Computed entropy at 298 K and volume per atom for a set of crystals that contain rhodium

Calculations with PET-OMAD-S in UPET gave the entropy at 298 K and volume per atom of 8 crystals that contain rhodium, which the table reports.

```
crystal      structure  entropy at 298 K (J/(K·mol of atoms))  volume per atom (Å³)
Rh3Ir       Cu3Au type                                     31                13.626
Cu3Rh       Cu3Au type                                     32                11.952
BeAl2Rh3         P-3m1                                     25                12.302
Pd3Rh       Cu3Au type                                     34                14.269
CuRh3       Cu3Au type                                     32                13.071
InCu3Rh2O6        C2/m                                     22                12.195
NaLi2Rh3O6        C2/m                                     18                 9.864
ZrRh3       Cu3Au type                                     33                14.838
```

Crystals with a higher entropy at 298 K tend to have a larger volume per atom. The tendency does not hold for Cu3Rh compared with BeAl2Rh3. Although the entropy at 298 K of Cu3Rh is higher, at 32 J/(K·mol of atoms) against 25 J/(K·mol of atoms), its volume per atom of 11.952 Å³ is smaller than the 12.302 Å³ of BeAl2Rh3. The volume per atom is largest for ZrRh3, at 14.838 Å³, and smallest for NaLi2Rh3O6, at 9.864 Å³.